**The band gaps of crystals that contain tellurium**

This table holds calculated values, not measured ones: the band gaps of 10 crystals that contain tellurium, obtained with HSEsol in VASP. For the structures themselves I relied on a prior relaxation with PBE. The mean atomic mass is not a result of the calculations. It follows from the formula.

```
crystal               mean atomic mass (u)  band gap (eV)
Sn2TeSe (R-3m)                       111.0          0.000
SnTe (rock salt)                     123.2          0.218
CsBiTeSe (Pmm2)                      137.1          0.393
CsCrAsPTe7 (P1)                      107.6          0.759
GaCuTeS (I2_12_12_1)                  73.2          1.095
Na4MgTe2Cl2 (I4/mmm)                  49.2          1.417
MnZnCd2Te4 (Cm)                      106.9          1.435
Na4PbTeC (R3m)                        62.7          1.600
ZnTeO4 (Pnma)                         42.8          2.675
Li2GeTeO6 (R3)                        31.0          3.082
```

I find the largest band gap for Li2GeTeO6, 3.082 eV, and the smallest for Sn2TeSe, 0.000 eV. On the whole, the mean atomic mass is lower where the band gap is larger, though not in every case. Compare CsBiTeSe with Sn2TeSe. Although CsBiTeSe has the larger band gap, 0.393 eV against 0.000 eV, its mean atomic mass of 137.1 u is higher than that of Sn2TeSe, 111.0 u. Na4MgTe2Cl2 and MnZnCd2Te4 have nearly the same band gap, 1.417 eV and 1.435 eV, but clearly different mean atomic masses: 49.2 u and 106.9 u.